### Computed Debye temperature and density for crystals that contain oxygen

The Debye temperature and density of 8 crystals that contain oxygen were computed with WC. SIESTA was used for all runs, and the table shows the results.

| crystal | elastic Debye temperature (K) | density (g/cm³) |
|---|---|---|
| GeO2 (P3_121) | 300 | 4.346 |
| SnO2 (rutile) | 485 | 6.629 |
| ZrO2 (P4_2/nmc) | 557 | 6.117 |
| ZnO (P4_2/mnm) | 371 | 5.472 |
| BaTiO3 (cubic perovskite) | 615 | 6.136 |
| Mg3SO2 (P-3m1) | 719 | 3.127 |
| RuWO4 (Cmmm) | 526 | 8.935 |
| MgZnO2 (Pmc2_1) | 447 | 4.222 |

The highest density belongs to RuWO4, at 8.935 g/cm³. The lowest belongs to Mg3SO2, at 3.127 g/cm³. Here the density and the Debye temperature seem unrelated. Neither tracks the other in a clear way.